Each row of the table belongs to one of 15 crystals that contain nitrogen and shows its mean nearest-neighbour distance and formation energy, as CP2K 2026.2 calculates them with optB88-vdW.

\begin{tabular}{lrrr}
\hline
crystal & structure & mean nearest-neighbour distance (Å) & formation energy (eV/atom) \\
\hline
YGaN2 & R-3m & 2.2824 & -1.01 \\
Hf2BrN2Cl & Pmm2 & 2.2983 & -2.15 \\
ScGaN2 & P3m1 & 2.0125 & -1.19 \\
Hf2Ti2BrN4Cl3 & Pm & 2.2049 & -1.98 \\
HfVCN & R3m & 2.1609 & -1.24 \\
InB4N5 & R3m & 1.6453 & -0.64 \\
TaNbCN & R3m & 2.1886 & -1.03 \\
Hf2Ti2Br3N4Cl & Pm & 2.2327 & -1.92 \\
ZnIn4SiN6 & Cm & 1.9628 & -0.30 \\
ZnSiN2 & R3m & 1.7889 & -0.60 \\
SrCaZnN2 & Cmcm & 2.1006 & -0.86 \\
Zr2BrN2Cl & Pmm2 & 2.3297 & -2.05 \\
Hf5GeN8 & Pm & 2.0022 & -1.60 \\
ScAlN2 & P3m1 & 1.9454 & -1.73 \\
Ti2TaNbN4 & Pmm2 & 2.1665 & -1.65 \\
\hline
\end{tabular}

In most cases, a crystal with a larger mean nearest-neighbour distance shows a lower formation energy. YGaN2 runs against this tendency: its mean nearest-neighbour distance is larger than that of ScAlN2 (2.2824 Å against 1.9454 Å), yet its formation energy is higher (-1.01 eV/atom against -1.73 eV/atom). The 4 crystals that contain chlorine have a mean formation energy of -2.02 eV/atom, the others a mean of -1.08 eV/atom. Although the mean nearest-neighbour distance of Hf2Ti2BrN4Cl3 (2.2049 Å) almost equals that of TaNbCN (2.1886 Å), their formation energies differ clearly: -1.98 eV/atom against -1.03 eV/atom.